### Band gaps for a set of crystals that contain scandium

The table lists the band gaps of 11 crystals that contain scandium, calculated with PBE+D2 in Quantum ESPRESSO. Structural relaxation was done beforehand with PBE, a different method from that of the calculations themselves. The mean atomic mass requires no calculation beyond the formula, so it is not a computed result.

```
crystal	band gap (eV)	mean atomic mass (u)
ScAlO3 (R3c)	4.703	23.99
Sc2Al3GaN6 (C2/m)	1.749	27.05
ScN (rock salt)	0.000	29.48
YSc3Al2N6 (Cm)	0.628	30.15
YSc2AlN4 (R3m)	0.253	32.73
YSc2N3 (P-3m1)	0.000	36.81
Sc3InN4 (C2/m)	1.011	38.21
Sc3InN4 (Pm-3m)	0.534	38.21
YSc2InN4 (R3m)	0.796	43.71
ScCo4Si (P-6m2)	0.000	51.46
Rb2ScAgBr6 (Fm-3m)	2.757	80.32
```

On average, the band gap is 0.621 eV for the 8 crystals that contain nitrogen and 2.487 eV for the rest. The band gap does not follow the mean atomic mass in any clear way for these crystals.

Measured band gaps are usually larger than those obtained with PBE+D2.